For 9 crystals of four elements I calculated the mean nearest-neighbour distance, longitudinal speed of sound and minimum optical phonon frequency with Stillinger-Weber, running the calculations in LAMMPS. The table lists the results.

```
crystal	mean nearest-neighbour distance (Å)	longitudinal speed of sound (km/s)	min. optical phonon at Γ (cm⁻¹)
Zn5CdSeS5 (P3m1)	2.36	5.267	42
Zn3CdTeS3 (P3m1)	2.42	5.509	53
ZnHg2SeS2 (Cm)	2.44	3.738	60
ZnCdSeS (Pmm2)	2.45	4.822	126
Zn3Hg5Se4S4 (Cm)	2.49	3.839	38
Zn5HgTe3Se3 (P3m1)	2.53	4.131	27
Zn3HgTe2Se2 (Pmm2)	2.54	3.946	52
Hg5TeSeS3 (Imm2)	2.59	3.226	36
Cd3Hg3Te4S2 (Pm)	2.66	3.302	38
```

I see a tendency for crystals with a larger mean nearest-neighbour distance to have a lower longitudinal speed of sound, with some exceptions. This does not hold for Zn5HgTe3Se3 and ZnHg2SeS2: Zn5HgTe3Se3 has the larger mean nearest-neighbour distance of the two, 2.53 Å against 2.44 Å, and still the higher longitudinal speed of sound, 4.131 km/s against 3.738 km/s. These results do not establish that all of the crystals can be produced. Some of them have so far only been described on paper.